Calculated elastic constant C13 and Poisson's ratio of crystals of space group P-62m

Here we compare 13 crystals of space group P-62m. For each, the table gives the elastic constant C13 and Poisson's ratio. These were calculated with MACE-MPA-0, using MACE.

<table>
<tr><th>crystal</th><th>C13 (GPa)</th><th>Poisson's ratio</th></tr>
<tr><td>HfRhSi</td><td>157.3</td><td>0.30</td></tr>
<tr><td>Hf3Sb2S3</td><td>40.3</td><td>0.29</td></tr>
<tr><td>Sc10Si3Ge3</td><td>31.6</td><td>0.17</td></tr>
<tr><td>NiPdGe</td><td>134.8</td><td>0.41</td></tr>
<tr><td>Sc3CuSe2S3</td><td>31.3</td><td>0.41</td></tr>
<tr><td>LaInPt</td><td>69.7</td><td>0.32</td></tr>
<tr><td>Hf3P2S3</td><td>37.2</td><td>0.38</td></tr>
<tr><td>Hf3As2S3</td><td>37.4</td><td>0.33</td></tr>
<tr><td>Ru6Si2Ge</td><td>198.8</td><td>0.35</td></tr>
<tr><td>ThZnIr</td><td>103.5</td><td>0.35</td></tr>
<tr><td>Hf3Bi2S3</td><td>50.2</td><td>0.30</td></tr>
<tr><td>Pd6SiGe2</td><td>140.1</td><td>0.36</td></tr>
<tr><td>LaInAu</td><td>57.9</td><td>0.31</td></tr>
</table>

The Poisson's ratio does not follow the elastic constant C13 in any clear way. Neither rises nor falls with the other.